## Calculated mean nearest-neighbour distance and surface energy of films with (0001) faces

Calculations were carried out with SIESTA at the WC level for 11 films with (0001) faces. The mean nearest-neighbour distance and surface energy obtained are listed below.

| crystal | crystal structure | film | mean nearest-neighbour distance (Å) | surface energy (J/m²) |
|---|---|---|---|---|
| Ti2O3(0001) | R-3c | 6.9 Å | 1.91 | 1.95 |
| Li3Ag(0001) | P6_3/mmc | 4.6 Å | 2.65 | 0.79 |
| Rh2O3(0001) | R-3c | 7.0 Å | 1.97 | 1.61 |
| GeO2(0001) | P3_121 | 5.6 Å | 1.72 | 1.69 |
| CoNi2(0001) | P-3m1 | 6.0 Å | 2.42 | 2.44 |
| In2O3(0001) | R-3c | 7.3 Å | 2.09 | 1.16 |
| Ga2Se3(0001) | R-3c | 8.8 Å | 2.58 | -0.01 |
| Ag3Sn(0001) | P6_3/mmc | 9.5 Å | 2.93 | 0.85 |
| Fe3Ni2(0001) | R-3m | 8.1 Å | 2.32 | 2.90 |
| Pb(0001) | hcp | 5.8 Å | 3.33 | 0.34 |
| Si3N4(0001) | P6_3/m | 7.3 Å | 1.69 | 3.00 |

The extremes of the mean nearest-neighbour distance are given by Pb(0001) with 3.33 Å at the upper end and by Si3N4(0001) with 1.69 Å at the lower end. Where the surface energy is higher, the mean nearest-neighbour distance is mostly smaller. A departure from this tendency is seen for CoNi2(0001) and Rh2O3(0001). Although the surface energy of CoNi2(0001) (2.44 J/m²) is higher than that of Rh2O3(0001) (1.61 J/m²), its mean nearest-neighbour distance is larger, at 2.42 Å against 1.97 Å.